## Values of band gaps for crystals that contain oxygen

Calculations with r2SCAN in GPAW gave band gaps for 14 crystals that contain oxygen. The table collects the results. Relaxation of the structures was done separately, with PBEsol. No calculation enters the mean atomic mass. It is fixed by the composition.

```
crystal     structure  band gap (eV)  mean atomic mass (u)
HfO2         P4_2/nmc           5.23                 70.16
NaTlO2           R-3m           1.07                 64.84
MgTa2O6          Cmmm           3.02                 53.58
Ba3CaRu2O9      P-3m1           0.00                 53.21
CdCu2SnO4       P-3m1           0.00                 52.78
YInO3             R32           3.27                 50.34
K2TaNbO6        Fm-3m           2.26                 44.80
KYSO             Pmm2           2.05                 44.02
ZrO2         P4_2/nmc           4.61                 41.07
Cu4SiGeO8       I-4m2           0.00                 34.49
K3Cr2AgO8       P-3m1           2.26                 32.65
ZrSiO4           Cmmm           2.03                 30.55
LiNbO3           P4mm           2.33                 29.57
TiO2         P6_3/mmc           3.83                 26.62
```

Across this table, knowing the band gap of a crystal says little about its mean atomic mass.